Table of electronic permittivity, minimum optical phonon frequency and density for crystals of space group R3m that contain oxygen

This report covers 16 crystals of space group R3m that contain oxygen. For each of them I calculated the electronic permittivity, minimum optical phonon frequency and density with PBEsol in VASP, and the table gives the values.

```
crystal,electronic relative permittivity,min. optical phonon at Γ (cm⁻¹),density (g/cm³)
RbO3F,2.612,-162.21,2.621
KPCO,2.658,70.40,1.539
KAsCO,2.893,47.22,2.140
YAsO3,3.491,128.89,4.101
MgAlGaO4,3.520,129.49,4.246
MgAlInO4,3.642,118.08,4.873
MgSc2O4,4.139,109.41,3.499
GaAsO3,4.204,182.96,5.144
SrHfO3,4.424,10.40,7.586
BaSrHf2O6,4.578,-129.52,8.037
ScGaO3,4.832,100.50,4.670
KNbO3,5.576,179.34,4.659
SnPbO3,5.774,63.46,8.971
BaSrTi2O6,6.129,84.19,5.605
HfTiPb2O6,6.901,-67.49,9.335
Tl3SbO3,8.512,20.16,9.048
```

I see a general tendency for a higher density to go with a higher electronic permittivity. The trend fails for GaAsO3 and KNbO3. GaAsO3 leads in density, 5.144 g/cm³ to 4.659 g/cm³, and yet its electronic permittivity of 4.204 is lower than the 5.576 of KNbO3. The same kind of exception appears for MgAlGaO4 and MgSc2O4. With 4.246 g/cm³, the density of MgAlGaO4 is higher than the 3.499 g/cm³ of MgSc2O4, yet the electronic permittivity of MgAlGaO4, 3.520, is lower than that of MgSc2O4, 4.139. The density of SnPbO3, 8.971 g/cm³, is close to that of Tl3SbO3, 9.048 g/cm³. The electronic permittivity is not, since I get 5.774 and 8.512. Where a frequency in the phonon table is negative, it is really an imaginary frequency, and I read it as a sign that the structure is not stable in this form.